The table lists the densities of states near the Fermi level of 9 crystals that contain silicon, calculated with TPSS in VASP 6.6.1. All calculations start from structures relaxed with rev-vdW-DF2. Unlike the other columns, the mean atomic mass requires no calculation beyond the formula.

| crystal | DOS within 0.2 eV of the Fermi level (states/eV per atom) | mean atomic mass (u) |
|---|---|---|
| Si3Ge2PbC2 (P3m1) | 0.19 | 57.6 |
| Si3Ge2SnC2 (P3m1) | 0.20 | 46.5 |
| Si2GeC2 (R3m) | 0.24 | 30.6 |
| Si3Sn2Pb2C3 (R3m) | 0.31 | 77.2 |
| HfSi3Ge2C2 (P3m1) | 0.34 | 54.0 |
| ZrSi3Ge2C2 (P3m1) | 0.36 | 43.1 |
| Zr2Si3Sn2C3 (R3m) | 0.42 | 54.0 |
| Ti2Si3Sn2C3 (R3m) | 0.46 | 45.3 |
| Ta2Si3Sn2C3 (R3m) | 0.62 | 72.0 |

For these crystals, the density of states near the Fermi level and the mean atomic mass appear unrelated. Crystals that contain germanium, 5 in this table, reach a mean density of states near the Fermi level of 0.27 states/eV per atom. The remaining crystals have a mean of 0.45 states/eV per atom.